The table below lists the maximum gap near the Fermi level and maximum atomic spin moment of 14 germanium vacancies, as calculated with r2SCAN in VASP. Before the present calculations, all structures were relaxed with PBEsol.

```
crystal    crystal structure                                      defect  max. gap near the Fermi level (eV)  max. spin moment of an atom (μB)
SiGeO4                  Cmmm                Ge vacancy, cell of 23 atoms                               3.251                             0.568
SiGe3N4O2                 P1  Ge vacancy (site 3 of 3), cell of 29 atoms                               2.045                             0.705
SiGe4SnN8                R3m  Ge vacancy (4-fold site), cell of 27 atoms                               0.612                             0.598
GeSnO4                Pmn2_1                Ge vacancy, cell of 23 atoms                               1.056                             0.656
GeO2                  P3_121                Ge vacancy, cell of 26 atoms                               1.507                             0.869
Si2GeN4                   Pm  Ge vacancy (site 1 of 2), cell of 27 atoms                               2.665                             0.759
SiGe5N8                   Pm  Ge vacancy (site 4 of 5), cell of 27 atoms                               1.513                             0.665
Ge3N4                   P31c  Ge vacancy (site 2 of 2), cell of 27 atoms                               1.180                             0.692
ZrGe3O8                 Pmmm  Ge vacancy (site 3 of 3), cell of 35 atoms                               1.015                             0.683
Mg2SiGeO6                 R3                Ge vacancy, cell of 39 atoms                               3.991                             0.534
Li4GeO4                 Cmcm                Ge vacancy, cell of 35 atoms                               3.006                             0.788
TiGeO4                  Cmmm                Ge vacancy, cell of 23 atoms                               1.642                             0.885
SiGe2SnO8               Cmmm                Ge vacancy, cell of 23 atoms                               2.398                             0.522
Si3Ge3N8                  Cc  Ge vacancy (site 3 of 3), cell of 27 atoms                               2.529                             0.390
```

- The maximum atomic spin moment ranges from 0.390 μB for the Ge vacancy in Si3Ge3N8 to 0.885 μB for the Ge vacancy in TiGeO4.
- Knowing the maximum atomic spin moment of a crystal in this table does not allow a reliable estimate of its maximum gap near the Fermi level.
- Averaged over the 8 crystals that contain silicon, the maximum atomic spin moment is 0.593 μB. For the remaining crystals the mean is 0.762 μB.